Arsenic-doped crystals: change in volume per atom, substitution energy and distance to the site's neighbours

The table lists change in volume per atom, substitution energy and distance to the site's neighbours for 12 arsenic-doped crystals, calculated with SevenNet-l3i5 in SevenNet 0.13.0.

| crystal | crystal structure | defect | change in volume (%) | substitution energy (eV) | mean distance to neighbours (Å) |
|---|---|---|---|---|---|
| In | bcc | As-doped, cell of 32 atoms | -0.589 | 0.03 | 3.068 |
| TiCoSi | P-62m | As-doped, cell of 27 atoms | 0.648 | 0.04 | 2.527 |
| SiGe | P2_1/m | As-doped, −1.2% biaxial strain in the (001) plane, cell of 32 atoms | 0.126 | 0.27 | 2.508 |
| PtGe | Pnma | As-doped, cell of 32 atoms | 0.185 | 0.34 | 2.631 |
| ZnCd2HgTe4 | P3m1 | As-doped, cell of 32 atoms | -1.032 | 0.57 | 2.576 |
| WSiGe | C2/m | As-doped, cell of 36 atoms | 0.072 | 0.60 | 2.718 |
| PtSi | Pnma | As-doped, cell of 32 atoms | 1.127 | 0.68 | 2.721 |
| W2MoSi6 | C2/m | As-doped, cell of 45 atoms | 0.527 | 1.26 | 2.648 |
| AlIn5N6 | P3m1 | As-doped, cell of 36 atoms | 3.552 | 1.42 | 2.499 |
| NaInSe2 | R-3m | As-doped, cell of 28 atoms | 0.534 | 1.45 | 2.945 |
| Ba3Ti2TaO9 | P-3m1 | As-doped, cell of 30 atoms | 6.732 | 6.54 | 2.311 |
| HfSiO4 | I4_1/amd | As-doped, cell of 36 atoms | 4.021 | 8.89 | 2.169 |

Crystals with a higher substitution energy mostly have a larger change in volume per atom as well. As-doped WSiGe and As-doped TiCoSi depart from this. The substitution energy of As-doped WSiGe is higher (0.60 eV against 0.04 eV), but its change in volume per atom is smaller (0.072 % against 0.648 %). Of the crystals listed, As-doped Ba3Ti2TaO9 has the largest change in volume per atom and As-doped ZnCd2HgTe4 the smallest. Neutral defects only. The reference for exchanged atoms is the pure elements.